Results for crystals of three elements: minimum direct gaps

Below are 13 crystals of three elements with their minimum direct gaps, as calculated in FLEUR MaX-R8.1 with PBE. The structures used here come from an earlier relaxation with PBEsol. The mean atomic mass is not a calculated result. It follows directly from the formula.

| crystal | mean atomic mass (u) | minimum direct gap (eV) |
|---|---|---|
| B2SbP (R3m) | 43.6 | 1.56 |
| Al2GaN3 (P-3m1) | 27.6 | 4.01 |
| Li7NbO6 (R3) | 17.0 | 4.09 |
| YAlN2 (R3m) | 36.0 | 2.56 |
| Mg2SeS (R-3m) | 39.9 | 2.76 |
| Sr2PdO3 (Immm) | 54.9 | 0.63 |
| Zn2PI (P3m1) | 72.2 | 0.86 |
| MgZn3O4 (P3m1) | 35.6 | 1.24 |
| InTlS2 (R-3m) | 95.8 | 1.12 |
| Ba2PbO4 (I4/mmm) | 78.0 | 1.83 |
| BaInAs (P3m1) | 109.0 | 0.79 |
| Sc2AlN3 (C2/c) | 26.5 | 1.56 |
| MgIn2S4 (spinel) | 54.6 | 1.86 |

The minimum direct gap ranges from 0.63 eV for Sr2PdO3 up to 4.09 eV for Li7NbO6. There is a rough trend that the minimum direct gap is smaller where the mean atomic mass is higher. Mg2SeS and Sc2AlN3 do not follow this. The mean atomic mass of Mg2SeS is higher (39.9 u versus 26.5 u), but its minimum direct gap of 2.76 eV is larger than the 1.56 eV of Sc2AlN3. MgIn2S4 and MgZn3O4 also go against the trend: the mean atomic mass of MgIn2S4 is higher (54.6 u against 35.6 u), yet its minimum direct gap is larger (1.86 eV against 1.24 eV). If we split the table, the 3 crystals that contain aluminium average 2.71 eV in minimum direct gap, and the remaining ones 1.67 eV.